Table of formation energy, transverse speed of sound and Young's modulus for crystals of space group P3_121

In the following table you will find 6 crystals of space group P3_121 together with their formation energy, transverse speed of sound and Young's modulus. All of these numbers were calculated with PBEsol in VASP 6.6.1.

| crystal | formation energy (eV/atom) | transverse speed of sound (km/s) | Young's modulus (GPa) |
|---|---|---|---|
| B2S3 | -0.30 | 3.244 | 55.91 |
| TiO2 | -3.04 | 2.419 | 35.01 |
| InPO4 | -2.03 | 1.575 | 26.03 |
| HgTe | -0.06 | 1.282 | 38.74 |
| SiO2 | -2.88 | 3.925 | 82.71 |
| CdTe | -0.30 | 1.623 | 46.19 |

The Young's modulus ranges from 26.03 GPa for InPO4 to 82.71 GPa for SiO2. A higher Young's modulus usually goes with a higher transverse speed of sound here. Compare HgTe with TiO2. Although HgTe has the higher Young's modulus, 38.74 GPa against 35.01 GPa, its transverse speed of sound of 1.282 km/s is lower than that of TiO2, 2.419 km/s.